The Fermi velocity and density of states near the Fermi level of crystals that contain copper

Calculations with PBEsol in GPAW 26.7.0 give the Fermi velocity and density of states near the Fermi level of the 8 crystals that contain copper listed in the table below. Unlike the other columns, the mean atomic mass is not calculated but follows from the formula alone.

```
crystal           mean Fermi velocity (×10⁵ m/s)  DOS within 0.2 eV of the Fermi level (states/eV per atom)  mean atomic mass (u)
Nb2CuRu (P4/mmm)                            3.24                                                       0.81                 87.61
CrInCuRu (P4mm)                             2.16                                                       1.12                 82.86
Ti2CuAu (P4mm)                              3.90                                                       0.55                 89.06
InNiCuSn (F-43m)                            7.10                                                       0.50                 88.94
AlCuTe2 (R-3m)                              5.99                                                       0.46                 86.43
CuRuTeSe (R3m)                              4.17                                                       0.50                 92.80
CuPd2Sn (P-6m2)                             6.18                                                       0.41                 98.77
LiAlCuAu (F-43m)                           11.76                                                       0.26                 73.61
```

The highest density of states near the Fermi level in the table belongs to CrInCuRu (1.12 states/eV per atom), the lowest to LiAlCuAu (0.26 states/eV per atom). A higher density of states near the Fermi level mostly goes together with a lower Fermi velocity in this table, although some crystals depart from this. Exceptions exist, and InNiCuSn and AlCuTe2 provide one. Although InNiCuSn has the higher density of states near the Fermi level of the two, 0.50 states/eV per atom against 0.46 states/eV per atom, its Fermi velocity of 7.10 ×10⁵ m/s is higher than that of AlCuTe2, 5.99 ×10⁵ m/s. If we separate the 3 crystals that contain ruthenium from the rest, the mean density of states near the Fermi level is 0.81 states/eV per atom in the first group and 0.44 states/eV per atom in the second.